## Point defects in crystals that contain nitrogen: maximum atomic spin moment and maximum gap near the Fermi level

The table lists 16 point defects in crystals that contain nitrogen with their maximum atomic spin moment and maximum gap near the Fermi level. All values were calculated with LDA in SIESTA 5.4.2. Before these calculations, each crystal structure had been relaxed with PBE.

| crystal | crystal structure | defect | max. spin moment of an atom (μB) | max. gap near the Fermi level (eV) |
|---|---|---|---|---|
| SiGe5N8 | I-4 | 10% Ga | 0.08 | 1.872 |
| BN | wurtzite | H interstitial, +2.4% biaxial strain in the (0001) plane, cell of 49 atoms | 0.32 | 2.894 |
| GaN | wurtzite | Ga vacancy, +4.5% biaxial strain in the (0001) plane, cell of 35 atoms | 0.58 | 0.791 |
| HfNCl | – | V-doped, sheet, cell of 24 atoms | 0.91 | 1.571 |
| ScAlN2 | P3m1 | Sc vacancy, cell of 35 atoms | 0.57 | 2.327 |
| Al5GaN6 | R3 | Pb-doped, cell of 48 atoms | 0.17 | 2.085 |
| Al2InN3 | Cmc2_1 | Hg-doped, cell of 36 atoms | 0.33 | 1.864 |
| Si5GeN8 | I-4 | In-doped, cell of 28 atoms | 0.11 | 2.518 |
| Si3Ge3N8 | R3 | Ge vacancy, cell of 27 atoms | 0.70 | 2.384 |
| Mg2SiSnN4 | I-4 | C-doped, cell of 32 atoms | 0.64 | 1.321 |
| Ge2SnN4 | Cc | Al-doped, cell of 28 atoms | 0.12 | 0.746 |
| Sc3Al2InN6 | P3m1 | Hg-doped, cell of 36 atoms | 0.14 | 1.739 |
| Si3N4 | I-43d | N interstitial, cell of 29 atoms | 0.41 | 1.593 |
| GaAlN2 | Cm | Ga interstitial, cell of 49 atoms | 0.30 | 1.263 |
| AlGaB4N6 | P3m1 | Ge-doped, cell of 48 atoms | 0.35 | 1.844 |
| ZnSnN2 | R3m | Zn-on-Sn antisite, cell of 28 atoms | 0.00 | 0.229 |

There is no clear link between maximum gap near the Fermi level and maximum atomic spin moment in this table.